## Calculated effective hole mass, minimum direct gap and volume per atom of crystals that contain gallium

We calculate the effective hole mass, minimum direct gap and volume per atom of 7 crystals that contain gallium with PBE, using VASP, and collect the values in the table below.

| crystal | structure | hole mass (mₑ) | minimum direct gap (eV) | volume per atom (Å³) |
|---|---|---|---|---|
| LiGaTe2 | I-42d | 0.339 | 1.6 | 30.77 |
| GaIn3P4 | P-43m | 0.127 | 0.6 | 24.95 |
| Sc2AlGaN4 | Pmm2 | 0.476 | 1.9 | 12.10 |
| ScAl2Ga3N6 | Cm | 1.436 | 2.7 | 11.84 |
| Sc4GaIn2N7 | Imm2 | 0.532 | 1.1 | 11.76 |
| AlGa7N8 | Cm | 0.436 | 2.0 | 11.62 |
| VGaO4 | Pmc2_1 | 2.644 | 1.4 | 11.47 |

In general, the effective hole mass falls as the volume per atom rises, although not in every case. Counter to this tendency, the effective hole mass of ScAl2Ga3N6 (1.436 mₑ) is larger than that of AlGa7N8 (0.436 mₑ), even though the volume per atom of ScAl2Ga3N6 is larger (11.84 Å³ vs 11.62 Å³). A close match in volume per atom (11.62 Å³ for AlGa7N8, 11.47 Å³ for VGaO4) comes with a clear difference in effective hole mass (0.436 mₑ for AlGa7N8, 2.644 mₑ for VGaO4). Among the 4 crystals that contain nitrogen, the mean volume per atom is 11.83 Å³, against 22.40 Å³ for all other entries. PBE usually gives volumes slightly larger than measured, and so densities slightly too low.